The table below lists the minimum direct gaps of 15 crystals of space group I4_1/amd, which I calculated with HSE06 in VASP 6.6.1. I should add that the structures themselves were relaxed earlier with PBEsol, not with the method used for these values. I have included the mean atomic mass, but it was not calculated in the same sense as the other columns. It comes from the formula alone.

\begin{tabular}{lrr}
\hline
crystal & mean atomic mass (u) & minimum direct gap (eV) \\
\hline
YScN2 & 40.47 & 0.975 \\
MgHfN2 & 57.70 & 1.779 \\
YInN2 & 57.94 & 2.553 \\
CaCrO4 & 26.01 & 3.598 \\
SiGeO4 & 27.45 & 4.088 \\
SnSiO4 & 35.13 & 4.136 \\
LuVO4 & 48.32 & 4.452 \\
GeO2 & 34.88 & 4.892 \\
MgMoO4 & 30.71 & 5.111 \\
ScNO4 & 20.49 & 5.469 \\
ZrO2 & 41.07 & 5.829 \\
HfO2 & 70.16 & 6.392 \\
ZrSiO4 & 30.55 & 6.841 \\
LuPO4 & 44.99 & 7.991 \\
YPO4 & 30.65 & 8.056 \\
\hline
\end{tabular}

If we sort the table by minimum direct gap, YScN2 comes at one end with 0.975 eV and YPO4 at the other with 8.056 eV. Here mean atomic mass and minimum direct gap do not follow each other in any obvious way.